Each row gives the calculated band gap and surface energy of one of 12 films that contain oxygen (PBEsol, VASP).

```
crystal         crystal structure    film  band gap (eV)  surface energy (J/m²)
SiO2(110)                  rutile   5.9 Å            4.1                    1.1
MgZr2O5(001)                 Cmcm  15.6 Å            3.8                    1.6
HfTiO4(110)                I4_1md   9.4 Å            2.9                    1.0
La2S2O(010)                  Pnma   4.1 Å            2.7                    0.6
SrO(001)                rock salt  12.8 Å            2.6                    0.6
YIn2Cu3O6(010)               C2/m  15.2 Å            0.8                    0.9
Sr4Sb2O(100)               I4/mmm   4.9 Å            0.8                    0.6
Ca2PtO4(100)                 Pbam   8.6 Å            0.3                    1.9
NbVO4(100)                   Imm2   5.9 Å            0.0                    0.5
CeBiS2O(100)               P4/nmm   8.0 Å            0.0                    0.6
LiCoO2(11-20)              P6_3mc   5.6 Å            0.0                    2.1
Ti2O(11-20)             CdI2 type   7.4 Å            0.0                    2.4
```

Of all entries, Ti2O(11-20) has the highest surface energy, at 2.4 J/m², while NbVO4(100) has the lowest, at 0.5 J/m². Here surface energy and band gap vary without a clear connection.